### The band gaps of crystals that contain oxygen

The table below lists the band gaps of 16 crystals that contain oxygen, calculated with LDA in VASP. The crystal structures used in these calculations had previously been relaxed with PBEsol. Whereas the other quantities were calculated, the mean atomic mass is fixed by the chemical formula.

```
crystal     structure  mean atomic mass (u)  band gap (eV)
Mn2SiO4        spinel                 28.85           0.00
Ti2CoNiO6          R3                 30.94           0.00
CaNb2PbO6        P4mm                 52.91           0.00
LaRu2BiO6         R32                 64.60           0.00
CuSnO3            R32                 46.05           0.00
MnCr2O4        spinel                 31.85           0.19
W2MoO9           Cmmm                 50.64           0.21
Ta2NbSbO10       Pmm2                 52.61           0.82
SrSnO3         P4/mbm                 50.87           1.74
Hf2GeN2O3      Cmc2_1                 63.20           1.96
Sr2ZrTiO6        Pmm2                 41.03           2.44
Sr2HfTiO6        I4/m                 49.76           2.67
Y2SO2           P-3m1                 48.37           2.78
NaVO3            C2/c                 24.39           3.16
TaAlO4           Pnc2                 45.32           3.54
HfSiO4           P2/c                 45.10           3.81
```

W2MoO9 and SrSnO3 have nearly the same mean atomic mass (50.64 u and 50.87 u), yet their band gap differs clearly (0.21 eV against 1.74 eV). The band gap does not appear to follow the mean atomic mass in any consistent way across this set of crystals. Among the 3 crystals that contain hafnium, the band gap averages 2.81 eV, whereas the remaining crystals average 1.14 eV.